# Crystals of space group P6/mmm: shear modulus and elastic constant C13

Given: the shear modulus and elastic constant C13 of 8 crystals of space group P6/mmm, as calculated with PBE in VASP 6.6.1.

```
crystal   shear modulus (GPa)  C13 (GPa)
Li3As                   12.47       -0.1
Li3P                    14.91        0.2
Li3N                    34.58        7.1
RbC8                    66.72       16.4
WO3                    112.53       31.2
ZrHfBe10               117.94       51.3
MnB2                   173.91      119.0
NbB2                   205.76      185.7
```

Of these, NbB2 has the highest shear modulus (205.76 GPa) and Li3As the lowest shear modulus (12.47 GPa). The order by elastic constant C13 and the order by shear modulus agree without exception. Across Li3N 34.58 GPa, Li3P 14.91 GPa, Li3As 12.47 GPa, where one element moves down its group, the shear modulus drops step by step.